Listed below are the formation energy and volume per atom of 10 crystals of space group C2/m. All values were calculated with BEEF-vdW in VASP 6.6.1.

```
crystal   formation energy (eV/atom)  volume per atom (Å³)
FeRu5Sn6                       −0.01                  20.1
Ni2Pt2W                        −0.20                  13.9
Al4NiCu                        −0.21                  14.1
WP2                            −0.33                  14.8
Al4CuRu                        −0.37                  14.3
Zn6Se5S                        −0.42                  19.4
Zn2SeS                         −0.47                  18.6
Zn6SeS5                        −0.52                  17.5
Y2Si2Se7                       −0.89                  29.1
Y2Si2O7                        −3.32                  13.4
```

The volume per atom and the formation energy show no clear relation in this table. For the 4 crystals that contain selenium, the mean volume per atom is 21.1 Å³, compared with 15.1 Å³ for the rest.